In the following table I have gathered the density, band gap and lattice parameter a of 11 crystals of space group P4mm that contain selenium, which were obtained from r2SCAN calculations carried out in the unnamed plane-wave code.

```
crystal	density (g/cm³)	band gap (eV)	a (Å)
Sr2Li2SeSF2	3.84	3.89	4.043
Sr2Cu2SeSF2	5.37	1.89	3.991
Mg2ZnHgSe4	5.84	0.00	3.759
Zr2Ge2SeO	6.82	0.00	3.474
LaInAg2Se2O2	7.19	0.00	4.028
LaAg2SbSe2O2	7.22	0.27	4.013
Na2Au2TeSe	7.68	0.00	4.371
Sr2Au2SeSF2	7.72	0.68	4.102
Pb2SeS	7.73	0.58	4.301
Th2P2SeS	7.81	0.00	4.030
LaAg2BiSe2O2	7.98	0.73	4.066
```

The mean band gap of the other crystals is 0.20 eV, while the 3 that contain fluorine reach a mean of 2.15 eV. The lattice parameter a does not follow the band gap in any obvious pattern across this set of crystals. Calculations like these do not establish whether all of the crystals can be made in practice, and some of them exist only on paper.